This table holds calculated band gap, lattice parameter c, elastic constant C12 and elastic constant C33 for 6 crystals of space group R3m that contain oxygen. The method was r2SCAN, and the program VASP 6.6.1.

```
crystal  band gap (eV)  c (Å)  C12 (GPa)  C33 (GPa)
RbIO3            3.183   7.87      17.89       39.7
RbBrO3           4.268   8.06      14.41       30.2
CsClO3           5.851   8.17      13.43       23.4
MgHfO3           2.457   7.39     119.70      201.3
KNbO3            2.713   6.98      88.44      233.7
RbClO3           5.734   8.06      14.44       24.1
```

A higher elastic constant C12 mostly goes together with a smaller band gap in this table. RbClO3 and RbBrO3 do not follow the tendency. The elastic constant C12 is 14.44 GPa for RbClO3 and 14.41 GPa for RbBrO3, so higher for RbClO3, while the band gap of RbClO3 (5.734 eV) is larger than that of RbBrO3 (4.268 eV). For the series RbClO3 14.44 GPa, RbBrO3 14.41 GPa, RbIO3 17.89 GPa, with one element changing down a group, the elastic constant C12 is not monotonic. The mean elastic constant C12 is 15.58 GPa among the 3 crystals that contain rubidium and 73.86 GPa among the remainder. Although RbBrO3 and RbClO3 are close in elastic constant C12, at 14.41 GPa and 14.44 GPa, their band gap is 4.268 eV and 5.734 eV respectively.